### Calculated electron affinity and band gap of films that contain sulfur

This table holds calculated electron affinity and band gap for 13 films that contain sulfur. The calculations were done in VASP at the PW91 level. The crystal structures had been relaxed with PBEsol before these calculations.

| crystal | crystal structure | film | electron affinity (eV) | band gap (eV) |
|---|---|---|---|---|
| Al2S3(10-10) | R-3c | 3.5 Å | 3.4 | 3.0 |
| CdHgS2(11-20) | P3m1 | 4.2 Å | 4.0 | 1.9 |
| ZnCdSeS(11-20) | R3m | 8.1 Å | 4.1 | 1.8 |
| ZnHgSeS(11-20) | P3m1 | 6.0 Å | 4.2 | 1.6 |
| Pb3TeSeS(11-20) | P3m1 | 4.3 Å | 3.3 | 1.5 |
| LiGaS2(10-10) | P-3m1 | 12.2 Å | 4.9 | 1.4 |
| CdHgTeS(11-20) | P3m1 | 8.7 Å | 4.1 | 1.3 |
| Sn2TeS(11-20) | R-3m | 4.3 Å | 3.7 | 1.1 |
| MgHg2SeS2(100) | I-4m2 | 6.3 Å | 4.4 | 1.1 |
| CdPb2SeS2(10-10) | P-3m1 | 3.6 Å | 4.0 | 0.5 |
| Cu2GeS3(010) | Cc | 16.7 Å | 4.7 | 0.4 |
| SnPbTeS(11-20) | R3m | 6.5 Å | 4.0 | 0.4 |
| NaS(10-10) | P-62m | 17.6 Å | 3.4 | 0.3 |

The band gap ranges from 0.3 eV for NaS(10-10) to 3.0 eV for Al2S3(10-10). Knowing the band gap of a crystal in this table tells little about its electron affinity.